# Iron-doped crystals that contain oxygen and their computed distance to the site's neighbours and change in volume per atom

Here we have 8 iron-doped crystals that contain oxygen. Their distance to the site's neighbours and change in volume per atom were computed with MACE-MPA-0, using MACE.

| crystal | crystal structure | defect | mean distance to neighbours (Å) | change in volume (%) |
|---|---|---|---|---|
| Ba2CuTeO2 | P4/mmm | Fe-doped, cell of 24 atoms | 2.1215 | 1.2 |
| NiO | R-3m | Fe-doped, −3% biaxial strain in the (0001) plane, cell of 28 atoms | 2.1244 | 0.6 |
| Mg2Zn3O5 | Imm2 | Fe-doped, cell of 30 atoms | 2.0316 | 0.4 |
| MgZnO2 | P3m1 | Fe-doped, cell of 32 atoms | 2.0269 | 0.4 |
| CrBO3 | R-3c | Fe-doped, cell of 40 atoms | 2.0469 | 0.3 |
| MnAl2O4 | spinel | Fe-doped, cell of 56 atoms | 2.0214 | -0.1 |
| BaTiO3 | R3m | Fe-doped, −3% biaxial strain in the (0001) plane, cell of 35 atoms | 2.0226 | -0.2 |
| Ba2SrTi3O9 | P3m1 | Fe-doped, cell of 30 atoms | 1.9752 | -0.6 |

The distance to the site's neighbours runs from 1.9752 Å for Fe-doped Ba2SrTi3O9 up to 2.1244 Å for Fe-doped NiO. On the whole, the change in volume per atom follows the distance to the site's neighbours: a crystal with a larger distance to the site's neighbours usually has a larger change in volume per atom. The tendency does not hold for Fe-doped CrBO3 and Fe-doped MgZnO2. The distance to the site's neighbours is 2.0469 Å for Fe-doped CrBO3 and 2.0269 Å for Fe-doped MgZnO2, while the change in volume per atom is 0.3 % and 0.4 % respectively, so the change in volume per atom of Fe-doped CrBO3 is smaller.